Calculated values (PBEsol, the unnamed code) of the work function, mean nearest-neighbour distance and band gap are tabulated for 17 films that contain strontium.

```
crystal             crystal structure                     film  work function (eV)  mean nearest-neighbour distance (Å)  band gap (eV)
Ba2Sr7(10-11)                       –  10 Å, Sr at the surface               2.501                               4.0008           0.00
Sr3Fe2O5(010)                    Immm                    5.7 Å               2.502                               2.0669           0.00
Ba2Sr6Ca(10-11)                     –  10 Å, Ca at the surface               2.576                               3.9588           0.00
Sr3MnN3(0001)                  P6_3/m                   13.0 Å               2.609                               2.0909           0.00
Ba2Sr6Y(10-11)                      –   10 Å, Y at the surface               2.622                               3.8237           0.00
SrCu2N2(110)                     P2/m                   12.5 Å               2.958                               1.9782           0.00
SrNiO2(001)                      Cmcm                    3.7 Å               3.310                               1.9642           0.00
SrSi2(001)                     P4_332                    4.9 Å               3.386                               2.6020           0.00
BaSrRh4Ge4(010)                  C2/m                    6.3 Å               3.671                               2.5719           0.00
SrAlGe(11-20)                       –  11 Å, Al at the surface               3.788                               2.7610           0.00
SrPdAs(11-20)                P6_3/mmc                    4.2 Å               3.846                               2.5810           0.00
SrCu2Sb2(100)                  P4/nmm                    4.5 Å               3.888                               2.6516           0.00
Sr2Cu3O5(100)                    Cmmm                    5.8 Å               3.961                               1.9918           0.00
Sr3Zn3Au11Pd4(100)                  –  11 Å, Pd at the surface               4.265                               2.7128           0.00
SrCu2O3(100)                     Cmmm                    9.8 Å               4.312                               1.9830           0.00
SrZnAu5(100)                    I-4m2                   10.7 Å               4.584                               2.7679           0.00
Sr3Zn3Au11Pt4(100)                  –  11 Å, Pt at the surface               4.835                               2.7055           0.00
```

No tendency linking the work function to the mean nearest-neighbour distance can be made out from these values. Mean nearest-neighbour distance: maximum for Ba2Sr7(10-11) (4.0008 Å), minimum for SrNiO2(001) (1.9642 Å).